**Band gap and mean nearest-neighbour distance of sheets that contain indium**

The table below covers 6 sheets that contain indium and gives the band gap and mean nearest-neighbour distance of each. PBE+D3(BJ) calculations in CP2K supply every value.

| crystal | band gap (eV) | mean nearest-neighbour distance (Å) |
|---|---|---|
| In2Te3 | 0.000 | 2.9417 |
| LiInCl4 | 3.433 | 2.5187 |
| In2TeS | 1.619 | 2.6321 |
| InSb3Te6 | 0.277 | 3.0003 |
| InSb3S6 | 0.888 | 2.6467 |
| InSb3Se6 | 0.610 | 2.7879 |

Crystals with a larger mean nearest-neighbour distance mostly have a smaller band gap. InSb3Te6 breaks the pattern relative to In2Te3. Its mean nearest-neighbour distance is larger (3.0003 Å against 2.9417 Å), while its band gap is larger (0.277 eV against 0.000 eV). InSb3Te6 has the largest mean nearest-neighbour distance in the table, at 3.0003 Å, and LiInCl4 has the smallest, at 2.5187 Å.